Calculations with r2SCAN in GPAW were carried out for 12 crystals of space group Cm that contain antimony, and the resulting formation energy and band gap are tabulated below. The mean atomic mass is not a result of the calculations but follows directly from the chemical formula.

```
crystal,mean atomic mass (u),formation energy (eV/atom),band gap (eV)
InB5Sb5As,71.0,0.3481,0.00
GaIn4BSb6,105.9,-0.0364,0.00
GeSnSb2Te4Se,113.8,-0.1066,0.00
AlSbAsP,63.7,-0.1450,0.00
AlGaIn4Sb6,107.2,-0.2415,0.24
Ga6Sb5As,91.8,-0.2643,0.18
Ga3In2Sb4As,100.1,-0.2677,0.18
Al2In4Sb3P3,81.0,-0.2919,0.33
MgZn2Al3Sb3Te3,82.0,-0.4808,1.90
Na2Mg2SbP,41.2,-0.5315,0.85
Al8In2SbAs4P5,51.1,-0.5719,1.10
Al12Sb2AsP9,38.4,-0.6197,0.84
```

The formation energy and the band gap are seen to move in opposite directions in most cases, so that crystals with a higher formation energy tend to show a smaller band gap. If MgZn2Al3Sb3Te3 is compared with Al12Sb2AsP9, the tendency is seen to be reversed. The formation energy of MgZn2Al3Sb3Te3 (−0.4808 eV/atom) is higher than that of Al12Sb2AsP9 (−0.6197 eV/atom), whereas its band gap (1.90 eV) is larger than that of Al12Sb2AsP9 (0.84 eV). The table may be divided into the 5 crystals that contain phosphorus and the others. The mean formation energy is −0.4320 eV/atom in the first group and −0.1499 eV/atom in the second.

The calculations do not decide whether all the crystals can be made, and some of them have not been made at all.